# Crystals of space group P-4m2 and their elastic constant C33, band gap and volume per atom

The table contains 12 crystals of space group P-4m2. For each crystal it shows the elastic constant C33, band gap and volume per atom, calculated with vdW-DF-cx in SIESTA 5.4.2.

```
crystal	C33 (GPa)	band gap (eV)	volume per atom (Å³)
Cu2AsF	201	0.00	14.97
HfSnC2	192	0.45	16.24
Si3Ge	139	0.35	21.30
Si3Sn	116	0.19	23.91
Al3CuP2Se2	103	0.95	21.53
AgGaS2	103	0.67	21.54
Al3CuP2Te2	91	0.63	24.18
Al2SbAs	89	0.76	26.49
GaAgTe2	82	0.00	30.67
In2SbP	71	0.00	30.65
GaTlSb2	56	0.00	33.61
GeSnPb2	50	0.00	35.94
```

- Among these crystals, the elastic constant C33 ranges from 50 GPa for GeSnPb2 to 201 GPa for Cu2AsF.
- The volume per atom and the elastic constant C33 tend to move in opposite directions: a larger volume per atom usually goes with a lower elastic constant C33.
- The tendency does not hold for Si3Sn and Al3CuP2Se2. For Si3Sn, the volume per atom is 23.91 Å³ and the elastic constant C33 is 116 GPa. For Al3CuP2Se2, they are 21.53 Å³ and 103 GPa. So Si3Sn has the larger volume per atom but the higher elastic constant C33.
- The 3 crystals that contain antimony have a mean elastic constant C33 of 72 GPa. The mean for the other crystals is 120 GPa.